**Crystals of space group Cmcm that contain nitrogen, calculated effective hole mass and band gap**

Below are the effective hole mass and band gap of 7 crystals of space group Cmcm that contain nitrogen, as calculated using PBE in VASP 6.6.1. Band gaps calculated with PBE are usually smaller than measured ones. Whether each of these crystals can actually be prepared is not shown by such calculations, and some of them are purely hypothetical.

| crystal | hole mass (mₑ) | band gap (eV) |
|---|---|---|
| YIn2N3 | 0.7 | 0.5 |
| BaCaZnN2 | 0.9 | 0.7 |
| Nb3N5 | 0.6 | 0.8 |
| YScInN3 | 0.4 | 1.0 |
| Ta3N5 | 0.6 | 1.2 |
| ScAlGaN3 | 0.5 | 1.7 |
| Hf3N2O3 | 1.0 | 3.3 |

The largest effective hole mass belongs to Hf3N2O3 (1.0 mₑ) and the smallest to YScInN3 (0.4 mₑ). The band gap and the effective hole mass do not appear to be related in any consistent way here.